The following table contains the degree of spin polarisation near the Fermi level, net spin moment per atom and density of states near the Fermi level of 12 crystals that contain lead. These values were obtained by calculation with PBEsol, run in VASP. The crystal structures had been relaxed with PBE before these calculations were made. The mean atomic mass given in the table was not a result of the calculations but followed from the chemical formula.

```
crystal             degree of spin polarisation (%)  mean atomic mass (u)  net moment per atom (μB)  DOS within 0.2 eV of the Fermi level (states/eV per atom)
TiRuPb2O6 (P4/mmm)                            20.28                  65.9                      0.07                                                       0.37
MnCo2RuPb2 (P-3m1)                            24.71                 114.7                      0.92                                                       0.55
FePbO2 (P4/mmm)                               71.80                  73.8                      0.79                                                       0.54
BaSrRuPbO6 (I-4)                              24.53                  62.9                      0.24                                                       0.24
CaFe2PbO6 (P4/mmm)                            25.16                  45.5                      0.72                                                       0.23
Mn2PbSb (P-6m2)                               11.62                 109.7                      1.61                                                       0.55
Co6PbSb (P4/mmm)                              79.00                  85.3                      0.68                                                       1.65
SrFe2PbO6 (P4/mmm)                            20.61                  50.3                      0.73                                                       0.22
Mn2HgPb (P4/mmm)                              59.24                 129.4                      1.96                                                       0.97
BaFe2PbO6 (P4/mmm)                            13.78                  55.2                      0.73                                                       0.23
CoAuPb4 (I422)                                45.70                 180.8                      0.23                                                       0.85
RuSnPb2O6 (P4/mmm)                             5.32                  73.0                      0.13                                                       0.37
```

A higher density of states near the Fermi level was usually found in the crystals whose mean atomic mass was higher. Compared with Co6PbSb, MnCo2RuPb2 had a higher mean atomic mass, 114.7 u against 85.3 u, and yet a lower density of states near the Fermi level, 0.55 states/eV per atom against 1.65 states/eV per atom, contrary to the tendency. No crystal in the table exceeded Co6PbSb in density of states near the Fermi level (1.65 states/eV per atom), and none fell below SrFe2PbO6 (0.22 states/eV per atom). The series CaFe2PbO6 0.23 states/eV per atom, SrFe2PbO6 0.22 states/eV per atom, BaFe2PbO6 0.23 states/eV per atom differed only in one element, taken from successive rows of the same group, yet the density of states near the Fermi level went up at some steps and down at others. For the 3 crystals in the table that contain cobalt, the density of states near the Fermi level averaged 1.02 states/eV per atom. The remaining crystals averaged 0.41 states/eV per atom.

The calculations said nothing about whether all of these crystals could be made. Several of them had only been proposed on paper.